All the values in the table below come from calculations, not measurements: optB88-vdW in SIESTA was used to work out the distance to the site's neighbours and maximum gap near the Fermi level of 10 point defects in crystals that contain zinc.

| crystal | crystal structure | defect | mean distance to neighbours (Å) | max. gap near the Fermi level (eV) |
|---|---|---|---|---|
| Zn2Cd3Te5 | Imm2 | 10% Cl | 2.6847 | 0.24 |
| ZnCdO2 | P3m1 | La-doped, cell of 36 atoms | 2.2776 | 0.29 |
| ZnTe | R3m | 25% Cl, +2% biaxial strain in the (111) plane | 2.6626 | 0.55 |
| ZnCdHgS3 | P3m1 | Mn-doped, +2% biaxial strain in the (0001) plane, cell of 24 atoms | 2.4671 | 0.42 |
| MgZn2O3 | R3 | 8.33% Cl | 2.5278 | 1.52 |
| Mg7ZnO8 | P2/m | 14.3% Li | 2.1658 | 3.94 |
| MgZn2CdS4 | R3m | In-doped, cell of 32 atoms | 2.6597 | 1.30 |
| ZnO | rock salt | 6.25% N | 2.1094 | 0.93 |
| MgZnCdS3 | P3m1 | Hg-doped, cell of 36 atoms | 2.5495 | 1.49 |
| MgZn3S4 | P3m1 | 25% As | 2.5188 | 0.50 |

The largest maximum gap near the Fermi level in this table is that of Mg7ZnO8 with 14.3% Li, 3.94 eV, while the smallest is that of Zn2Cd3Te5 with 10% Cl, 0.24 eV. Sorting the table by maximum gap near the Fermi level does not put the distance to the site's neighbours into any recognisable order. Splitting the table in two is useful here: the 5 crystals that contain magnesium average 1.75 eV in maximum gap near the Fermi level, and the others average 0.49 eV.